Calculated densities of states near the Fermi level for crystals of space group P3m1 that contain silicon

We calculate the densities of states near the Fermi level of 8 crystals of space group P3m1 that contain silicon with LDA in FLEUR MaX-R8.1 and collect the values in the table below. Before these calculations, PBE relaxes the crystal structures. The mean atomic mass does not come from the calculations. It follows from the formula.

```
crystal,DOS within 0.2 eV of the Fermi level (states/eV per atom),mean atomic mass (u)
Si3Ge4Pb,0.152,72.7
NiPtSi,0.399,94.0
SrAlCdSi2,0.409,56.6
Zr3Ni2PdSi3,0.570,64.6
Si3Ge4Sn,0.097,61.7
ZrWSi,0.561,101.0
TaSiC2,0.505,58.3
Zr3CoNi2Si3,0.563,59.4
```

Across these crystals, the mean atomic mass does not follow the density of states near the Fermi level in any clear way. Nearly equal densities of states near the Fermi level, 0.561 states/eV per atom for ZrWSi and 0.563 states/eV per atom for Zr3CoNi2Si3, come with mean atomic masses that differ clearly, 101.0 u and 59.4 u. The mean density of states near the Fermi level is 0.565 states/eV per atom for the 3 crystals that contain zirconium and 0.312 states/eV per atom for all others.